We worked through 8 crystals that contain lanthanum in VASP 6.6.1, computing the refractive index and band gap of each with PBEsol, and the results went into the table below.

```
crystal             long-wavelength refractive index  band gap (eV)
La4Te2SO3 (C222)                                2.77          1.854
Cs2NaLaCl6 (Fm-3m)                              1.67          4.994
KLaBrN (R3m)                                    2.22          2.025
LaCd2SbO6 (R-3)                                 2.17          1.859
LaScAl2O6 (R32)                                 2.17          3.761
LaVO4 (I4_1/amd)                                2.06          3.000
KLaTe2 (R-3m)                                   2.54          1.527
Ba2LaTaO6 (Pmm2)                                2.05          2.944
```

Crystals whose refractive index was higher usually had a band gap that was smaller, with some exceptions. Take LaScAl2O6 and Ba2LaTaO6. LaScAl2O6 had a higher refractive index (2.17 vs. 2.05) but a larger band gap (3.761 eV vs. 2.944 eV), which went against the trend. For refractive index, the range ran from 1.67 for Cs2NaLaCl6 up to 2.77 for La4Te2SO3.